# Summary of work function and density of states near the Fermi level in films with (100) faces

For 11 films with (100) faces, work function and density of states near the Fermi level were calculated with LDA in VASP and are tabulated below. All crystal structures had been relaxed with r2SCAN before these calculations.

| crystal | crystal structure | film | work function (eV) | DOS within 0.2 eV of the Fermi level (states/eV per atom) |
|---|---|---|---|---|
| CeCu2Si2(100) | I4/mmm | 8.1 Å | 4.1 | 2.73 |
| YScSb(100) | P4/nmm | 4.3 Å | 3.5 | 1.85 |
| Hf3Si2(100) | P4/mbm | 3.5 Å | 4.1 | 1.30 |
| Nb2Ni(100) | I4/mcm | 12.3 Å | 3.9 | 1.22 |
| RuO2(100) | rutile | 4.5 Å | 5.7 | 0.96 |
| Ti2SiGe(100) | Pmn2_1 | 7.3 Å | 4.2 | 0.72 |
| TiNiSiGe(100) | Pmn2_1 | 3.8 Å | 4.8 | 0.67 |
| Nb2Mo3(100) | C2/m | 19.4 Å | 4.3 | 0.65 |
| CaN2(100) | I4/mmm | 5.3 Å | 2.9 | 0.61 |
| HfSi(100) | Pnma | 13.7 Å | 3.1 | 0.52 |
| In(100) | I4/mmm | 16.8 Å | 4.1 | 0.43 |

No clear link between the density of states near the Fermi level and the work function appears here. With 2.73 states/eV per atom, CeCu2Si2(100) tops the table in density of states near the Fermi level. At the bottom is In(100), with 0.43 states/eV per atom.